Summary of formation energy and minimum direct gap across crystals of space group I-4

Entries: 12 crystals of space group I-4. Columns: formation energy and minimum direct gap, as calculated with PBE in GPAW. The mean atomic mass follows directly from the formula and is not a calculated value.

```
crystal     formation energy (eV/atom)  mean atomic mass (u)  minimum direct gap (eV)
LaLuNb2O8                       -3.133                  52.3                     3.96
Mg4NbAlO8                       -2.674                  24.7                     3.58
HfGe2SnO8                       -2.017                  47.5                     2.13
Hf5SiN8                         -1.291                  73.8                     1.85
Zr5SiN8                         -1.274                  42.6                     1.57
Hf5GeN8                         -1.115                  76.9                     1.99
AlGaCdTe4                       -0.427                 102.8                     1.47
Ag2HgI4                         -0.422                 132.0                     1.23
MgHfCu2Te4                      -0.420                 105.0                     1.32
WSnS4                           -0.359                  71.8                     0.91
AlGaCu2Te4                      -0.323                  91.8                     0.53
GeSn5N8                          0.325                  55.6                     0.27
```

In most cases a higher formation energy comes with a smaller minimum direct gap. Hf5GeN8 and Hf5SiN8 run against this: Hf5GeN8 has the higher formation energy (-1.115 eV/atom against -1.291 eV/atom), yet its minimum direct gap is larger, 1.99 eV against 1.85 eV.

Of all entries, LaLuNb2O8 has the largest minimum direct gap at 3.96 eV, while GeSn5N8 has the smallest at 0.27 eV. The mean minimum direct gap is 3.22 eV among the 3 crystals that contain oxygen and 1.24 eV among the rest.